With LDA in Quantum ESPRESSO, the formation energy, density of states near the Fermi level and Fermi velocity were calculated for 10 crystals of space group P4/mmm. The results are listed in the table. The mean atomic mass is fixed by the formula. It is not obtained from the calculations.

| crystal | formation energy (eV/atom) | DOS within 0.2 eV of the Fermi level (states/eV per atom) | mean atomic mass (u) | mean Fermi velocity (×10⁵ m/s) |
|---|---|---|---|---|
| TiCrCN | -0.85 | 0.786 | 31 | 3.0 |
| NbAlCo2 | -0.40 | 0.695 | 59 | 4.0 |
| NbAl2Ir | -0.51 | 0.550 | 85 | 4.9 |
| AlCo2Mo | -0.35 | 0.450 | 60 | 4.0 |
| HfTiAsC | -0.39 | 0.407 | 78 | 5.5 |
| HfTiPC | -0.72 | 0.372 | 67 | 5.8 |
| MgCd | -0.13 | 0.321 | 68 | 12.6 |
| HgPd | -0.27 | 0.251 | 154 | 9.9 |
| TaCuIr2 | -0.41 | 0.184 | 157 | 5.8 |
| Cd2SeS | -0.51 | 0.150 | 84 | 3.9 |

The density of states near the Fermi level ranges from 0.150 states/eV per atom for Cd2SeS to 0.786 states/eV per atom for TiCrCN. In most cases, a higher density of states near the Fermi level goes with a lower mean atomic mass. Exceptions may occur. Against this tendency, the mean atomic mass of NbAl2Ir (85 u) is higher than that of HfTiPC (67 u), although NbAl2Ir has a higher density of states near the Fermi level (0.550 states/eV per atom against 0.372 states/eV per atom). The crystals that contain aluminium number 3. A mean density of states near the Fermi level of 0.565 states/eV per atom is found for them, against 0.353 states/eV per atom for the rest.